### Zinc vacancies: density of states near the Fermi level and defect formation energy

Calculations with PBEsol in Quantum ESPRESSO 7.5 were performed for 12 zinc vacancies, and the resulting density of states near the Fermi level and defect formation energy are collected in the table below.

```json
[
  {"crystal": "MnZn", "crystal structure": "CsCl type", "defect": "Zn vacancy, cell of 31 atoms", "DOS within 0.4 eV of the Fermi level (states/eV per atom)": 0.62, "defect formation energy (eV)": 1.788},
  {"crystal": "CaZn2SbAs", "crystal structure": "P3m1", "defect": "Zn vacancy (4-fold site), cell of 29 atoms", "DOS within 0.4 eV of the Fermi level (states/eV per atom)": 0.17, "defect formation energy (eV)": 0.908},
  {"crystal": "HfZn2", "crystal structure": "cubic Laves", "defect": "Zn vacancy, cell of 23 atoms", "DOS within 0.4 eV of the Fermi level (states/eV per atom)": 0.94, "defect formation energy (eV)": 1.838},
  {"crystal": "ZnGeAsP", "crystal structure": "R3m", "defect": "Zn vacancy, cell of 27 atoms", "DOS within 0.4 eV of the Fermi level (states/eV per atom)": 0.20, "defect formation energy (eV)": 2.474},
  {"crystal": "ZnNi", "crystal structure": "P4/mmm", "defect": "Zn vacancy, cell of 31 atoms", "DOS within 0.4 eV of the Fermi level (states/eV per atom)": 0.41, "defect formation energy (eV)": 2.225},
  {"crystal": "Zn11Co2", "crystal structure": "I-43m", "defect": "Zn vacancy (site 2 of 3), cell of 25 atoms", "DOS within 0.4 eV of the Fermi level (states/eV per atom)": 0.48, "defect formation energy (eV)": 0.870},
  {"crystal": "VZn3", "crystal structure": "Cu3Au type", "defect": "Zn vacancy, cell of 31 atoms", "DOS within 0.4 eV of the Fermi level (states/eV per atom)": 0.58, "defect formation energy (eV)": 2.065},
  {"crystal": "ZnNi2Ge", "crystal structure": "Heusler", "defect": "Zn vacancy, cell of 31 atoms", "DOS within 0.4 eV of the Fermi level (states/eV per atom)": 0.54, "defect formation energy (eV)": 0.730},
  {"crystal": "NbZn3", "crystal structure": "Cu3Au type", "defect": "Zn vacancy, cell of 31 atoms", "DOS within 0.4 eV of the Fermi level (states/eV per atom)": 0.44, "defect formation energy (eV)": 2.473},
  {"crystal": "Mn2ZnTe3", "crystal structure": "P-3m1", "defect": "Zn vacancy, cell of 23 atoms", "DOS within 0.4 eV of the Fermi level (states/eV per atom)": 0.56, "defect formation energy (eV)": -0.256},
  {"crystal": "LaZnPd2", "crystal structure": "P6_3/mmc", "defect": "Zn vacancy, cell of 31 atoms", "DOS within 0.4 eV of the Fermi level (states/eV per atom)": 0.47, "defect formation energy (eV)": 1.909},
  {"crystal": "ZnCuO2", "crystal structure": "P3m1", "defect": "Zn vacancy, cell of 35 atoms", "DOS within 0.4 eV of the Fermi level (states/eV per atom)": 0.78, "defect formation energy (eV)": 4.103}
]
```

No consistent connection is found between the defect formation energy and the density of states near the Fermi level of the crystals listed.

For the defect energies, neutral defects were assumed, and atoms were taken as exchanged with the pure elements.